### Calculated volume per atom and formation energy for crystals that contain zinc

The table lists 12 crystals that contain zinc together with their volume per atom and formation energy. All values were calculated with MACE-MPA-0 in MACE 0.3.16.

| crystal | volume per atom (Å³) | formation energy (eV/atom) |
|---|---|---|
| Mg3ZnO4 (P2_1/m) | 9.8 | −2.49 |
| HfZn4SnO8 (F-43m) | 12.0 | −1.93 |
| ZnIn2GeO6 (P-6m2) | 12.5 | −1.58 |
| Zn3Cd2O5 (Imm2) | 14.0 | −1.38 |
| Zn4Cu4AsP3 (P-43m) | 15.8 | −0.06 |
| ZrZn3 (P6_3/mmc) | 16.6 | −0.29 |
| KZn4BiO3 (P-6m2) | 19.3 | −1.00 |
| Mg2ZnHgS4 (Cm) | 21.6 | −0.88 |
| GdZnTl (P6_3/mmc) | 23.5 | −0.34 |
| ZnPbS2 (P3m1) | 26.7 | −0.53 |
| Zn3Te2Se (Imm2) | 27.6 | −0.56 |
| ZnPb3 (I4/mmm) | 28.6 | 0.12 |

Sorting the rows by volume per atom reveals a pattern. Crystals whose volume per atom is larger tend to have a formation energy that is higher, though not in every case. The tendency does not hold everywhere. Take Zn3Te2Se and Zn4Cu4AsP3. The volume per atom of Zn3Te2Se is 27.6 Å³ and that of Zn4Cu4AsP3 is 15.8 Å³, so Zn3Te2Se has the larger volume per atom. Even so, the formation energy of Zn3Te2Se is lower than that of Zn4Cu4AsP3, −0.56 eV/atom compared with −0.06 eV/atom. Mg2ZnHgS4 and ZrZn3 also go against the tendency. With 21.6 Å³, the volume per atom of Mg2ZnHgS4 is larger than the 16.6 Å³ of ZrZn3. Its formation energy, however, is lower, at −0.88 eV/atom compared with −0.29 eV/atom. Averaged over the 5 crystals that contain oxygen, the formation energy is −1.68 eV/atom. Averaged over all other crystals, it is −0.36 eV/atom.